**Volume per atom, formation energy and minimum optical phonon frequency of crystals that contain bismuth**

This table gives calculated volume per atom, formation energy and minimum optical phonon frequency for 21 crystals that contain bismuth. The calculations used PET-MAD-S 1.6+D3(BJ) and were run in UPET 0.3.1.

| crystal | volume per atom (Å³) | formation energy (eV/atom) | min. optical phonon at Γ (cm⁻¹) |
|---|---|---|---|
| Sc2BiN3 (Immm) | 12.9 | −1.189 | 99 |
| TaBiF8 (Cmmm) | 13.2 | −3.001 | −174 |
| BiSbN2F2 (C2/c) | 14.5 | −0.855 | 94 |
| BiAsN2F2 (C2/c) | 15.2 | −0.732 | 64 |
| AgBiF4 (R-3m) | 15.3 | −2.105 | 51 |
| Li2InBiS4 (C2/m) | 19.6 | −1.067 | 69 |
| ScAg2BiS4 (P2/m) | 20.5 | −0.932 | 35 |
| Li3BiSe3 (R3c) | 22.1 | −1.049 | 49 |
| BiSbS3 (R3m) | 25.0 | −0.411 | 46 |
| AlGa3Bi2As2 (Cm) | 26.7 | −0.191 | 42 |
| BiTeF (P6_3mc) | 27.1 | −1.228 | 12 |
| ScBiTeSe2 (R3m) | 27.9 | −1.027 | 44 |
| Bi3SbSe6 (R3m) | 28.3 | −0.408 | 18 |
| AuBiCl4 (Cmmm) | 28.8 | −0.764 | −107 |
| Bi2TeSeS (R3m) | 29.4 | −0.431 | 38 |
| BiAsTe2Se (R3m) | 29.6 | −0.187 | 42 |
| BiSb3Te3Se3 (R3m) | 30.3 | −0.255 | 18 |
| BiSb3Te4Se2 (Pm) | 31.4 | −0.253 | 41 |
| BiSbTe3 (P2/m) | 34.0 | −0.224 | 39 |
| Bi4Sb2Te9 (C2/m) | 34.4 | −0.246 | 34 |
| BiTeBr (P6_3mc) | 34.7 | −0.660 | 20 |

Ordering the crystals by rising formation energy puts them roughly in order of rising volume per atom too. AlGa3Bi2As2 and BiTeBr go against this. AlGa3Bi2As2 has the higher formation energy (−0.191 eV/atom against −0.660 eV/atom), yet its volume per atom is smaller (26.7 Å³ against 34.7 Å³).

The table lists imaginary frequencies as negative numbers. A structure with one of them is not stable in this form. A calculation like this says nothing about whether each crystal can be made. A few of them are known only on paper.